Values of work function and density of states near the Fermi level in films with (111) faces

For 14 films with (111) faces, the table reports the work function and density of states near the Fermi level as calculated with LDA in GPAW. A separate method, PBEsol, supplies the relaxed crystal structures used here.

| crystal | crystal structure | film | work function (eV) | DOS within 0.2 eV of the Fermi level (states/eV per atom) |
|---|---|---|---|---|
| Pd(111) | – | 11 Å, Pd at the surface | 5.62 | 2.209 |
| Ni(111) | fcc | 12.0 Å | 5.47 | 1.798 |
| CeAl3(111) | – | 10 Å, Ce at the surface | 3.59 | 1.438 |
| FeCo3(111) | Cu3Au type | 6.0 Å | 4.27 | 1.106 |
| V2Cr7(111) | – | 7 Å, V at the surface | 4.04 | 1.070 |
| CeYAl6(111) | – | 10 Å, Y at the surface | 4.05 | 1.033 |
| Mg3Sc3Al2(111) | – | 10 Å, Mg at the surface | 4.06 | 1.024 |
| Cr(111) | – | 7 Å, Cr at the surface | 4.46 | 0.957 |
| W(111) | bcc | 6.4 Å | 4.37 | 0.948 |
| Mo3S2O4(111) | – | 8 Å, S at the surface | 5.70 | 0.721 |
| CoSi2(111) | fluorite | 6.2 Å | 5.25 | 0.580 |
| MnBe3(111) | Cu3Au type | 11.2 Å | 5.28 | 0.552 |
| VCo2Si3(111) | – | 12 Å, V at the surface | 3.69 | 0.451 |
| Cu(111) | fcc | 4.1 Å | 5.11 | 0.347 |

Knowing the work function of a crystal here says little about its density of states near the Fermi level. Among the crystals that contain aluminium, 3 in number, the work function averages 3.90 eV. Among the rest it averages 4.84 eV. Mo3S2O4(111) shows the largest work function in the table, at 5.70 eV, while CeAl3(111) shows the smallest work function, at 3.59 eV.